### Formation energy, density of states near the Fermi level and band gap across a set of crystals of 5 elements

These 7 crystals of 5 elements are listed with their formation energy, density of states near the Fermi level and band gap, which we calculated with PBE in GPAW. No calculation is needed for the mean atomic mass, since the formula fixes it.

```
crystal	structure	formation energy (eV/atom)	DOS within 0.2 eV of the Fermi level (states/eV per atom)	mean atomic mass (u)	band gap (eV)
Ni2Pd2Te2SeS	P3m1	-0.2115	0.585	87.06	0.0
SrTiSnPbSe6	F-43m	-0.6008	0.507	93.52	0.0
TaRuGePbO6	F-43m	-1.4331	0.331	65.78	0.0
BaZrNbSnO6	P4mm	-2.5640	0.296	53.62	0.0
Li2Hg2Sn2Sb3As	Fmm2	-0.1217	0.211	109.27	0.0
SrCaTiNbO6	F-43m	-2.9626	0.210	36.45	0.0
Li2Ag2Sn2Sb3As	Fmm2	-0.1617	0.174	90.72	0.0
```

The highest formation energy belongs to Li2Hg2Sn2Sb3As, at -0.1217 eV/atom, and the lowest formation energy to SrCaTiNbO6, at -2.9626 eV/atom. On the whole, the crystals with a higher mean atomic mass are also the ones with a higher formation energy. Compare SrTiSnPbSe6 and Ni2Pd2Te2SeS. The mean atomic mass of SrTiSnPbSe6 is higher (93.52 u against 87.06 u), but its formation energy is lower (-0.6008 eV/atom against -0.2115 eV/atom). Split the table: the 3 crystals that contain oxygen average -2.3199 eV/atom in formation energy, the remaining ones -0.2739 eV/atom.